The table below lists the volume per atom, density and formation energy of 14 crystals that contain carbon, calculated with PBE in VASP. The mean atomic mass in the table is not a result of the calculations but follows directly from the formula.

```
crystal,structure,volume per atom (Å³),density (g/cm³),mean atomic mass (u),formation energy (eV/atom)
TiTa5C6,Cmmm,11.080,12.80,85.4,-0.71
HfTaC2,P-3m1,12.500,12.74,95.9,-0.41
Hf5P2CN2,Cm,14.464,11.42,99.4,-1.20
Hf2Mo2C3,R3m,12.776,10.86,83.6,-0.44
TiWGeC,R3m,13.660,9.61,79.1,-0.36
ZrHfNbCN2,Pmmn,11.794,9.45,67.1,-1.31
Ag6CS,P-6m2,17.482,8.21,86.4,0.65
MoSiC2,P6_3mc,11.734,5.24,37.0,0.25
HfV2Si3C6,P31m,11.708,5.16,36.4,0.00
Ta2NbSi9C12,P31m,11.503,5.12,35.5,-0.05
ZrSi3Ge2C2,Cmm2,16.493,4.34,43.1,0.15
GeSe4C,C2,27.140,4.08,66.8,0.28
SiC2,Imm2,8.860,3.26,17.4,0.17
Si11C,Cm,18.509,2.40,26.7,0.12
```

The density is highest for TiTa5C6, where it reaches 12.80 g/cm³, and lowest for Si11C, where it comes to 2.40 g/cm³. On the whole, crystals with a higher mean atomic mass also tend to have a higher density, although the trend is not without exceptions. The tendency does not hold for GeSe4C and HfV2Si3C6. With a higher mean atomic mass (66.8 u against 36.4 u), GeSe4C still has a lower density (4.08 g/cm³ against 5.16 g/cm³). The lower density of GeSe4C compared with HfV2Si3C6 comes entirely from the room its atoms occupy, a volume per atom of 27.140 Å³ against 11.708 Å³. This more than offsets the heavier atoms of GeSe4C, as density is mean atomic mass over volume per atom. With 67.1 u and 66.8 u, ZrHfNbCN2 and GeSe4C hardly differ in mean atomic mass, and yet the density of ZrHfNbCN2, 9.45 g/cm³, is clearly distinct from that of GeSe4C, 4.08 g/cm³.

As a rule, PBE overestimates volumes slightly, so the resulting densities come out slightly too low.